For this table we took 10 point defects in crystals that contain selenium and ran SevenNet-l3i5+D3(BJ) calculations in SevenNet 0.13.0 to get their maximum shift of a host atom and defect formation energy.

```
crystal,crystal structure,defect,max. shift of a host atom (Å),defect formation energy (eV)
Sb6Te5Se4,Cm,"Sb-on-Te antisite (site 4 of 5), cell of 30 atoms",0.1,0.4
ZrTiSe2S2,P3m1,"S vacancy (next to 3 Ti), −3% biaxial strain in the (0001) plane, cell of 23 atoms",0.1,2.9
Zn6TeSe4S,P3m1,"Zn interstitial, cell of 37 atoms",0.2,1.2
ZrSeS,P3m1,"S vacancy, cell of 26 atoms",0.3,3.1
TiSnSe4,P3m1,"Sn interstitial, cell of 25 atoms",0.3,0.1
Se,P3_121,"H interstitial, −1% biaxial strain in the (0001) plane, cell of 28 atoms",0.4,0.5
As2Se3,C2/m,"Se vacancy (site 1 of 3), cell of 29 atoms",0.5,1.1
SiSe2,Ibam,"Se interstitial, cell of 49 atoms",1.0,1.3
Sn3SeS5,P3m1,"Sn vacancy (site 1 of 3), cell of 35 atoms",1.1,3.4
SnSeS,P3m1,"F interstitial, cell of 28 atoms",2.0,-1.8
```

The highest defect formation energy in the table belonged to the Sn vacancy in Sn3SeS5 (3.4 eV), and the lowest defect formation energy belonged to the F interstitial in SnSeS (−1.8 eV). Between maximum shift of a host atom and defect formation energy we found no clear relation in this table.